Table of change in volume per atom, distance to the site's neighbours and maximum gap near the Fermi level for point defects in crystals that contain oxygen

We now look at 9 point defects in crystals that contain oxygen. Their change in volume per atom, distance to the site's neighbours and maximum gap near the Fermi level, as given below, come from PBEsol calculations carried out in Quantum ESPRESSO.

```
crystal    crystal structure                      defect  change in volume (%)  mean distance to neighbours (Å)  max. gap near the Fermi level (eV)
Sr2ZrTiO6               I4/m                      10% La                 0.135                            2.782                               2.885
YNbO4                   C2/c                     12.5% N                 1.496                            1.911                               2.320
BaTiO3                   R3m                      25% In                 4.614                            2.145                               2.975
KTaO3       cubic perovskite                    12.5% Pb                 0.465                            2.789                               2.328
WO3                ReO3 type                      25% Ta                 2.346                            1.953                               1.146
WMoO6                   P4mm  Nb-doped, cell of 32 atoms                 1.168                            1.930                               0.477
MgZnO2                  R-3m   N-doped, cell of 28 atoms                 0.406                            2.110                               2.137
RbNaH2O2                  Pm   N-doped, cell of 36 atoms                 0.264                            1.048                               0.913
NaCaBO3                 C2/c                    16.7% Cl                21.791                            1.941                               1.942
```

Crystals with a larger maximum gap near the Fermi level mostly have a larger distance to the site's neighbours as well, although this is a tendency rather than a strict rule. An exception appears with YNbO4 with 12.5% N and WO3 with 25% Ta. The distance to the site's neighbours of YNbO4 with 12.5% N is smaller (1.911 Å, against 1.953 Å for WO3 with 25% Ta), even though YNbO4 with 12.5% N has the larger maximum gap near the Fermi level (2.320 eV, against 1.146 eV). YNbO4 with 12.5% N and KTaO3 with 12.5% Pb have nearly the same maximum gap near the Fermi level (2.320 eV and 2.328 eV), yet their values of distance to the site's neighbours differ clearly: 1.911 Å against 2.789 Å.